# Calculated mean nearest-neighbour distance and density for crystals that contain lutetium

I ran 13 crystals that contain lutetium through UPET at the PET-MAD-S 1.6 level. The table gives their mean nearest-neighbour distance and density. The mean atomic mass is not a result of the runs. It comes from the formula.

```
crystal,structure,mean nearest-neighbour distance (Å),mean atomic mass (u),density (g/cm³)
LuAuSn,half-Heusler,2.85,163.5,11.4
Lu4Cu4Se7S,Imm2,2.45,96.2,6.4
Lu3InN4,C2/m,2.34,87.0,11.1
LuAgS2,R-3m,2.72,86.7,7.0
Lu2O3,P-3m1,2.21,79.6,10.5
Lu2Sc2AsP3,I4/mmm,2.72,76.0,6.2
LuCuS2,P3m1,2.39,75.7,6.5
LuTaO4,Pc,1.95,70.0,9.6
LuGaN2,R-3m,2.22,68.2,10.1
LuYCl5F,I4mm,2.42,57.5,3.0
NaLuO2,R-3m,2.30,57.5,7.4
LuNi2B2C,I4/mmm,1.84,54.3,8.7
LuB4,P4/mbm,1.87,43.6,7.4
```

Crystals with a larger mean nearest-neighbour distance mostly have a higher mean atomic mass as well. It's a tendency, not a rule. LuYCl5F and Lu2O3 go against this. LuYCl5F has the larger mean nearest-neighbour distance of the two (2.42 Å against 2.21 Å), but its mean atomic mass is lower: 57.5 u against 79.6 u. Of all these crystals, LuAuSn has the largest mean nearest-neighbour distance and LuNi2B2C the smallest. The values are 2.85 Å and 1.84 Å.